## Density of states near the Fermi level, surface energy and mean nearest-neighbour distance for a set of films that contain molybdenum

This table gives calculated values of the density of states near the Fermi level, surface energy and mean nearest-neighbour distance for 18 films that contain molybdenum. All values come from PBE calculations run in VASP 6.6.1.

```
crystal        crystal structure    film  DOS within 0.2 eV of the Fermi level (states/eV per atom)  surface energy (J/m²)  mean nearest-neighbour distance (Å)
MoO2(001)               P4_2/mnm   8.0 Å                                                      0.591                    1.2                               1.9185
WMoSb2(11-20)              P-6m2   3.6 Å                                                      1.732                    1.4                               2.7779
TiMoGe2(010)               P-6m2   4.5 Å                                                      1.030                    1.6                               2.5598
TiMoCS(11-20)              P-6m2   8.0 Å                                                      0.627                    1.6                               2.1536
WMoSi4(100)                 Cmmm   4.6 Å                                                      0.729                    2.2                               2.5328
TiMo(001)                 P2_1/m  20.2 Å                                                      1.264                    2.2                               2.6079
VNi4Mo(100)                 C2/m   8.4 Å                                                      1.002                    2.3                               2.5027
RuMo(11-20)                 R-3m   8.3 Å                                                      1.072                    2.5                               2.5944
RuMoP(10-10)               P-62m  15.7 Å                                                      0.921                    2.5                               2.3531
Ta2Mo(001)                  Fmmm  13.6 Å                                                      0.984                    2.5                               2.7029
NbMoN2(11-20)           P6_3/mmc   4.4 Å                                                      0.830                    2.6                               2.0848
Ta3Co2Mo(110)               Fmm2   4.3 Å                                                      1.155                    2.7                               2.4942
ReMo(10-10)                 R-3m   4.0 Å                                                      1.290                    2.9                               2.5508
IrMo(110)                   Pmma  10.6 Å                                                      0.897                    3.0                               2.6370
WMoC(001)                 P2_1/c  12.2 Å                                                      0.607                    3.1                               2.0903
NbMo2(100)                  Fmmm   8.0 Å                                                      1.058                    3.1                               2.5824
TiMo5(101)                P4/mmm   6.0 Å                                                      1.163                    3.1                               2.5613
TaMo(100)                   Cmmm   9.7 Å                                                      1.277                    3.2                               2.6980
```

As a tendency, a crystal with a higher density of states near the Fermi level also has a larger mean nearest-neighbour distance. One exception is ReMo(10-10), whose density of states near the Fermi level of 1.290 states/eV per atom is higher than the 0.984 states/eV per atom of Ta2Mo(001), whilst its mean nearest-neighbour distance, 2.5508 Å, is smaller than 2.7029 Å. Of all crystals in the table, WMoSb2(11-20) has the largest mean nearest-neighbour distance (2.7779 Å), and MoO2(001) has the smallest mean nearest-neighbour distance (1.9185 Å).